Here are 6 crystals that contain nickel, each with its shear modulus, density and formation energy as calculated with PBEsol in Quantum ESPRESSO 7.5.

| crystal | structure | shear modulus (GPa) | density (g/cm³) | formation energy (eV/atom) |
|---|---|---|---|---|
| Sc4NiPd3Sb4 | P-43m | 56 | 7.181 | -1.0347 |
| Sc4Ni3PdSb4 | P-43m | 66 | 6.944 | -0.9655 |
| Al4Ni3Pt | Im-3m | 67 | 7.961 | -0.7086 |
| Al3CoNiRu | P4mm | 110 | 6.846 | -0.6312 |
| NiPdSi2 | Pmn2_1 | 70 | 6.933 | -0.5497 |
| Ga3NiRu2 | P-3m1 | 90 | 10.100 | -0.3757 |

Ordering the crystals by rising formation energy puts them roughly in order of rising shear modulus too. The tendency does not hold for NiPdSi2 and Al3CoNiRu. With -0.5497 eV/atom, NiPdSi2 has a higher formation energy than Al3CoNiRu (-0.6312 eV/atom), while its shear modulus, 70 GPa, is lower than that of Al3CoNiRu (110 GPa). In the table, 3 crystals contain palladium. Their mean shear modulus is 64 GPa, compared with 89 GPa for the rest. Al3CoNiRu has the highest shear modulus in the table, at 110 GPa. Sc4NiPd3Sb4 has the lowest shear modulus, at 56 GPa.